**Computed minimum optical phonon frequency, bulk modulus and density for a set of crystals of space group I4/mmm**

Values of minimum optical phonon frequency, bulk modulus and density are given for 16 crystals of space group I4/mmm. They were obtained from PET-OMat-S calculations run in UPET.

```json
[
  {"crystal": "K3Cd2Cl7", "min. optical phonon at Γ (cm⁻¹)": -30.7, "bulk modulus (GPa)": 23.09, "density (g/cm³)": 2.7},
  {"crystal": "K3Co2Cl7", "min. optical phonon at Γ (cm⁻¹)": 41.1, "bulk modulus (GPa)": 26.45, "density (g/cm³)": 2.6},
  {"crystal": "NaFe2Sb2", "min. optical phonon at Γ (cm⁻¹)": 68.8, "bulk modulus (GPa)": 31.97, "density (g/cm³)": 5.9},
  {"crystal": "AlPb2", "min. optical phonon at Γ (cm⁻¹)": 38.4, "bulk modulus (GPa)": 32.48, "density (g/cm³)": 8.7},
  {"crystal": "ScNbSi4", "min. optical phonon at Γ (cm⁻¹)": 82.5, "bulk modulus (GPa)": 108.81, "density (g/cm³)": 3.9},
  {"crystal": "MnFe3Pd4", "min. optical phonon at Γ (cm⁻¹)": 63.5, "bulk modulus (GPa)": 149.03, "density (g/cm³)": 9.5},
  {"crystal": "Cr4N3", "min. optical phonon at Γ (cm⁻¹)": -46.9, "bulk modulus (GPa)": 157.72, "density (g/cm³)": 6.5},
  {"crystal": "NiIr2Si6", "min. optical phonon at Γ (cm⁻¹)": 91.2, "bulk modulus (GPa)": 167.08, "density (g/cm³)": 7.6},
  {"crystal": "Mg2MnNi4RhC2", "min. optical phonon at Γ (cm⁻¹)": 96.9, "bulk modulus (GPa)": 169.14, "density (g/cm³)": 6.7},
  {"crystal": "Sc3In2N5", "min. optical phonon at Γ (cm⁻¹)": 102.8, "bulk modulus (GPa)": 180.14, "density (g/cm³)": 5.9},
  {"crystal": "YSc2AlN4", "min. optical phonon at Γ (cm⁻¹)": -231.1, "bulk modulus (GPa)": 185.18, "density (g/cm³)": 4.6},
  {"crystal": "WSi2", "min. optical phonon at Γ (cm⁻¹)": 255.2, "bulk modulus (GPa)": 216.13, "density (g/cm³)": 9.7},
  {"crystal": "Co2NiMo2", "min. optical phonon at Γ (cm⁻¹)": 83.7, "bulk modulus (GPa)": 222.47, "density (g/cm³)": 9.6},
  {"crystal": "ZrHf4C5", "min. optical phonon at Γ (cm⁻¹)": 86.5, "bulk modulus (GPa)": 231.49, "density (g/cm³)": 11.4},
  {"crystal": "Hf4NbN5", "min. optical phonon at Γ (cm⁻¹)": 73.9, "bulk modulus (GPa)": 261.49, "density (g/cm³)": 12.6},
  {"crystal": "Zr2TaN3", "min. optical phonon at Γ (cm⁻¹)": 44.8, "bulk modulus (GPa)": 263.43, "density (g/cm³)": 9.6}
]
```

Of the crystals listed, Zr2TaN3 has the highest bulk modulus (263.43 GPa) and K3Cd2Cl7 the lowest (23.09 GPa). The table shows a broad positive relation between bulk modulus and density: a higher bulk modulus usually accompanies a higher density. An exception is YSc2AlN4: its bulk modulus is higher than that of AlPb2 (185.18 GPa against 32.48 GPa), yet its density is lower (4.6 g/cm³ against 8.7 g/cm³). Another exception concerns Sc3In2N5 and MnFe3Pd4. Although Sc3In2N5 has a higher bulk modulus than MnFe3Pd4 (180.14 GPa against 149.03 GPa), its density is lower: 5.9 g/cm³ against 9.5 g/cm³. Averaged over the 5 crystals that contain nitrogen, the bulk modulus is 209.59 GPa. The average over the others is 125.29 GPa. A negative value in the phonon table stands for an imaginary frequency. The presence of an imaginary frequency means the structure is not stable as given.